# Computed lattice parameter c and volume per atom for crystals of space group P-6 that contain boron

For 15 crystals of space group P-6 that contain boron, the lattice parameter c and volume per atom were calculated with PBEsol, using VASP, and are collected in the table. The synthesis of all of these crystals is not shown to be possible by such calculations. Some exist only on paper.

```
crystal,c (Å),volume per atom (Å³)
V3B3N8,2.803,9.6
AlPd6BBi,3.107,14.7
Cr6SiSnB,2.955,11.8
Nb3B3N8,3.073,11.0
Sc6SiSnB,3.600,19.4
Fe6SiGeB,2.914,10.7
InPd6BBi,3.163,15.4
Hf6SiSnB,3.536,18.4
TlPd6BBi,3.186,15.7
Ti6GaSiB,3.277,14.6
B3Bi3N8,3.097,11.5
Ta3B3N8,3.112,11.1
Zr6SiSnB,3.604,19.2
ZnPd6BBi,3.082,14.7
Ti6SiSnB,3.338,15.3
```

In general, the volume per atom is larger where the lattice parameter c is larger. Not all crystals follow this pattern. For Ta3B3N8, the lattice parameter c is 3.112 Å and thus larger than the 3.082 Å of ZnPd6BBi, while the volume per atom of Ta3B3N8 (11.1 Å³) is smaller than that of ZnPd6BBi (14.7 Å³). At the top of the range in volume per atom stands Sc6SiSnB with 19.4 Å³. At the bottom stands V3B3N8 with 9.6 Å³. No monotonic trend in volume per atom is found down the group in the series Ti6SiSnB 15.3 Å³, Zr6SiSnB 19.2 Å³, Hf6SiSnB 18.4 Å³, in which only one element is varied. The mean volume per atom is 10.8 Å³ for the 4 crystals that contain nitrogen and 15.4 Å³ for all others.